This table gives the maximum zone-centre phonon frequency without LO shift, formation energy, Young's modulus and elastic constant C44 for 10 crystals that contain manganese. The values come from calculations with PET-OMat-S, done in UPET.

\begin{tabular}{lrrrrr}
\hline
crystal & structure & max. phonon at Γ, no LO shift (cm⁻¹) & formation energy (eV/atom) & Young's modulus (GPa) & C44 (GPa) \\
\hline
Mn5Co4Pt & P4/mmm & 302 & -0.11 & 214.02 & 108.3 \\
MnPtTe2 & P-3m1 & 159 & -0.17 & 40.31 & 13.9 \\
TaMnSi & P-62m & 443 & -0.58 & 293.02 & 156.6 \\
MnCr2Fe & P4/mmm & 277 & 0.10 & 195.82 & 97.7 \\
MnNi5Pt6 & P4/mmm & 265 & -0.15 & 245.76 & 115.4 \\
MnHgTe2 & P-4m2 & 179 & -0.14 & 31.97 & 16.8 \\
MnCrSe2 & P-3m1 & 213 & -0.34 & 65.79 & 30.7 \\
YMn2Al3 & P6/mmm & 364 & -0.31 & 136.34 & 57.6 \\
MnCuTeSe & R3m & 204 & -0.15 & 66.25 & 22.2 \\
Mn4Co3Pt & P4/mmm & 295 & -0.13 & 210.30 & 107.3 \\
\hline
\end{tabular}

At the top of the range in maximum zone-centre phonon frequency without LO shift stands TaMnSi, with 443 cm⁻¹. At the bottom stands MnPtTe2, with 159 cm⁻¹. The maximum zone-centre phonon frequency without LO shift and the elastic constant C44 tend to rise together. Where the maximum zone-centre phonon frequency without LO shift is higher, the elastic constant C44 is mostly higher too.

The tendency fails for YMn2Al3 and MnNi5Pt6. Of the two, YMn2Al3 has the higher maximum zone-centre phonon frequency without LO shift, with 364 cm⁻¹ against 265 cm⁻¹. But the elastic constant C44 of YMn2Al3 is lower: 57.6 GPa against 115.4 GPa. The 3 crystals that contain tellurium have a mean maximum zone-centre phonon frequency without LO shift of 181 cm⁻¹. For the others, the mean is 308 cm⁻¹.